### Density and mean nearest-neighbour distance in crystals of space group Pm that contain arsenic

Here we collect the density and mean nearest-neighbour distance of 14 crystals of space group Pm that contain arsenic. The values come from calculations with r2SCAN, run in GPAW. The mean atomic mass comes from the chemical formula, not from the calculations.

| crystal | density (g/cm³) | mean atomic mass (u) | mean nearest-neighbour distance (Å) |
|---|---|---|---|
| B12Bi2SbAs3P6 | 5.38 | 45.00 | 2.0400 |
| Ga3InAs2N2 | 5.82 | 62.73 | 2.1152 |
| Al2In3AsP2N2 | 4.80 | 56.33 | 2.1945 |
| Al2Ga2AsP3 | 3.55 | 45.16 | 2.3805 |
| Al4AsP3 | 2.71 | 34.47 | 2.3821 |
| TaWMo2As2P2 | 10.21 | 96.06 | 2.4885 |
| AlGa4In3As8 | 5.21 | 78.11 | 2.4888 |
| Al3GaSb2As2 | 4.35 | 68.00 | 2.5171 |
| AlGaIn2SbAs3 | 5.16 | 84.11 | 2.5474 |
| In4AsP3 | 4.95 | 78.39 | 2.5628 |
| AlInSbAs | 4.91 | 84.62 | 2.5778 |
| GaInSbAs | 5.53 | 95.31 | 2.5783 |
| Ga2In2Sb3As | 5.57 | 101.16 | 2.6065 |
| In3SbAsP | 5.37 | 95.35 | 2.6247 |

Crystals with a larger mean nearest-neighbour distance mostly have a higher mean atomic mass as well. An exception is In4AsP3. Its mean nearest-neighbour distance of 2.5628 Å is larger than the 2.4885 Å of TaWMo2As2P2. Its mean atomic mass of 78.39 u is lower than the 96.06 u of TaWMo2As2P2. This is not the only exception. For Al4AsP3 and Ga3InAs2N2, the mean nearest-neighbour distance is 2.3821 Å and 2.1152 Å, so Al4AsP3 has the larger mean nearest-neighbour distance. The mean atomic mass is 34.47 u for Al4AsP3 and 62.73 u for Ga3InAs2N2, so the mean atomic mass of Al4AsP3 is lower. The mean nearest-neighbour distance ranges from 2.0400 Å for B12Bi2SbAs3P6 to 2.6247 Å for In3SbAsP.